The following table contains calculated values of the Debye temperature, elastic constant C12, longitudinal speed of sound and effective hole mass for 12 crystals of space group P4/mmm. The calculations were performed in Quantum ESPRESSO with PBE.

| crystal | elastic Debye temperature (K) | C12 (GPa) | longitudinal speed of sound (km/s) | hole mass (mₑ) |
|---|---|---|---|---|
| RbKH2 | 238.30 | 7.30 | 3.481 | 0.98 |
| Li4PbSe2I2 | 178.43 | 18.30 | 3.017 | 0.95 |
| CsRbH2 | 166.34 | 6.40 | 2.594 | 0.77 |
| RbLiH2 | 298.82 | 9.30 | 4.051 | 0.72 |
| ScH2F | 519.30 | 4.29 | 7.139 | 0.68 |
| ZrTiPb2O6 | 451.11 | 119.49 | 5.893 | 0.47 |
| YSc2InN4 | 636.26 | 64.95 | 7.614 | 0.36 |
| YSc2GaN4 | 685.85 | 53.42 | 8.001 | 0.34 |
| ScAlN2 | 973.20 | 49.86 | 10.356 | 0.30 |
| CsPbBrCl2 | 143.39 | 8.41 | 2.815 | 0.21 |
| CaPbTe2 | 195.06 | 35.35 | 3.335 | 0.14 |
| CaPbS2 | 283.29 | 45.36 | 4.383 | 0.13 |

Of the crystals in the table, ScAlN2 has the highest longitudinal speed of sound, at 10.356 km/s, and CsRbH2 has the lowest, at 2.594 km/s. In general, crystals with a higher Debye temperature also have a higher longitudinal speed of sound, although the relation is not strict. One exception is CsRbH2, compared with CsPbBrCl2. Although the Debye temperature of CsRbH2 is higher (166.34 K against 143.39 K), its longitudinal speed of sound (2.594 km/s) is lower than that of CsPbBrCl2 (2.815 km/s). A mean longitudinal speed of sound of 8.277 km/s is obtained for the 4 crystals that contain scandium, against 3.696 km/s for all others.